### Calculated shear modulus, elastic constant C11, formation energy and volume per atom of crystals that contain titanium

The table lists the shear modulus, elastic constant C11, formation energy and volume per atom of 10 crystals that contain titanium, which I calculated with SevenNet-0 in SevenNet.

| crystal | structure | shear modulus (GPa) | C11 (GPa) | formation energy (eV/atom) | volume per atom (Å³) |
|---|---|---|---|---|---|
| Ti2AlCu | P3m1 | 17.7 | 123 | -0.15 | 15.816 |
| Ti2V | P-6m2 | 18.6 | 152 | 0.09 | 15.850 |
| LaYTi2S6 | Fm-3m | 28.2 | 192 | -1.45 | 19.477 |
| TiCo3Rh3W | P-4m2 | 48.5 | 233 | -0.31 | 13.214 |
| TiVMoN3 | P3m1 | 65.7 | 454 | -1.01 | 9.567 |
| Ca2TiNbO6 | P4/mmm | 71.2 | 262 | -2.89 | 12.559 |
| ZrTiPb2O6 | P4/mmm | 74.6 | 262 | -2.35 | 13.804 |
| TiGeO3 | cubic perovskite | 89.0 | 360 | -1.97 | 11.671 |
| Ba3HfTi2O9 | P-3m1 | 97.0 | 295 | -3.22 | 13.670 |
| TiTaCN | P-6m2 | 97.4 | 427 | -0.84 | 10.810 |

- The elastic constant C11 ranges from 123 GPa for Ti2AlCu to 454 GPa for TiVMoN3.
- Most crystals with a larger volume per atom have a lower elastic constant C11.
- One exception is LaYTi2S6: its volume per atom is larger than that of Ti2AlCu (19.477 Å³ against 15.816 Å³), yet its elastic constant C11 is higher (192 GPa against 123 GPa).